Calculations with PET-OMat-S in UPET 0.3.1 were carried out for 15 films that contain aluminium. The resulting surface energy and mean nearest-neighbour distance are summarized in the table.

```
crystal          crystal structure    film  surface energy (J/m²)  mean nearest-neighbour distance (Å)
TaAl12(001)                   Im-3   7.7 Å                  1.086                               2.7213
AlNi2As(100)                Pmn2_1   3.5 Å                  1.317                               2.3037
Al3Ni(010)                    Pnma   7.4 Å                  1.446                               2.4013
Al2NiPt(100)                  P2_1  14.2 Å                  1.556                               2.4796
Al2TeC(11-20)                  R3m   3.6 Å                  0.404                               2.0745
Al5Cd2(100)                 I4/mmm   4.4 Å                  0.722                               2.8738
AlAs(110)              zinc blende  16.2 Å                  0.712                               2.4665
KLaAl8(010)                   C2/m   4.4 Å                  0.781                               2.7968
Al3SbAs2(11-20)               P3m1  10.3 Å                  0.583                               2.5021
MnCr3AlGa(110)                P4mm   4.1 Å                  1.916                               2.3406
GaAlAs2(11-20)                 R3m   4.0 Å                  0.517                               2.4229
Al3GaSb4(11-20)                R3m   8.8 Å                  0.520                               2.6822
MnAlAu2(110)               Heusler   6.8 Å                  0.898                               2.7473
AlN(0001)                 P6_3/mmc  18.8 Å                  0.750                               1.9135
TiAlPdAs(100)               Pmn2_1   5.4 Å                  1.139                               2.4742
```

The highest surface energy in the table is found for MnCr3AlGa(110) (1.916 J/m²), and the lowest surface energy for Al2TeC(11-20) (0.404 J/m²). For the crystals considered here, surface energy and mean nearest-neighbour distance vary largely independently of each other. For the remaining crystals the mean surface energy is 0.836 J/m², whereas for the 3 crystals that contain nickel it is 1.440 J/m².